### A data brief on crystals that contain zinc: shear modulus and bulk modulus

This brief collects calculated values of shear modulus and bulk modulus for 11 crystals that contain zinc. All calculations were done with PET-OMat-S in UPET.

```
crystal	shear modulus (GPa)	bulk modulus (GPa)
ZnCd3Te3Se (R3m)	15	38.16
Zn3Cd3Te5Se (Cm)	17	38.61
MgZn4Te5 (R3m)	17	39.29
Zn2HgTe2S (P3m1)	17	42.52
MgZnSe2 (P3m1)	20	48.84
MgZnCd2TeS3 (P1)	19	50.30
Zn5TeSeS3 (R3m)	28	57.99
HfZnCd (Pma2)	48	99.31
Mn6ZnAgC2 (P4/mmm)	66	106.92
MgZn3Cd2O6 (P3m1)	34	108.48
Ti4ZnGeC2 (P-6m2)	83	131.67
```

- Crystals with a higher shear modulus tend to have a higher bulk modulus as well.
- For MgZnSe2 and MgZnCd2TeS3, the relation is reversed. The shear modulus of MgZnSe2 is higher (20 GPa against 19 GPa), but its bulk modulus is lower (48.84 GPa against 50.30 GPa).
- The 6 crystals that contain tellurium have a mean bulk modulus of 44.48 GPa, while the others have a mean of 99.04 GPa.
- Among these crystals, Ti4ZnGeC2 has the highest bulk modulus (131.67 GPa) and ZnCd3Te3Se the lowest (38.16 GPa).

Some of these crystals exist only on paper, and calculations of this kind do not show which of them can be made.